Calculated values of band gaps across crystals that contain chlorine

For 8 crystals that contain chlorine, the band gaps were calculated with LDA using Elk, and the results are collected in the table below. The crystal structures were relaxed beforehand with PBE. The mean atomic mass in the table is not a calculated result but follows directly from the chemical formula.

| crystal | band gap (eV) | mean atomic mass (u) |
|---|---|---|
| LiCl (rock salt) | 5.93 | 21.2 |
| NaLiBrCl (R3m) | 4.14 | 36.3 |
| Ca3PCl3 (Pm-3m) | 1.65 | 36.8 |
| CsRbClF (P4mm) | 4.49 | 68.2 |
| Ag2BrCl (R-3m) | 0.46 | 82.8 |
| Ag2Cl (CdI2 type) | 0.00 | 83.7 |
| Cd2AsCl (P3m1) | 0.00 | 83.8 |
| CsRbICl (P4mm) | 3.69 | 95.2 |

Although the mean atomic mass of NaLiBrCl (36.3 u) is close to that of Ca3PCl3 (36.8 u), their band gap differs markedly: 4.14 eV against 1.65 eV. Sorting the table by mean atomic mass shows the band gap generally decreasing, with some exceptions. Compare CsRbICl with Ag2BrCl: the former has the higher mean atomic mass, at 95.2 u against 82.8 u, but its band gap of 3.69 eV is larger than the 0.46 eV of Ag2BrCl. Measured band gaps are usually larger than those obtained with LDA. It should be borne in mind that calculations of this kind leave open whether each crystal can be made, as some exist only on paper.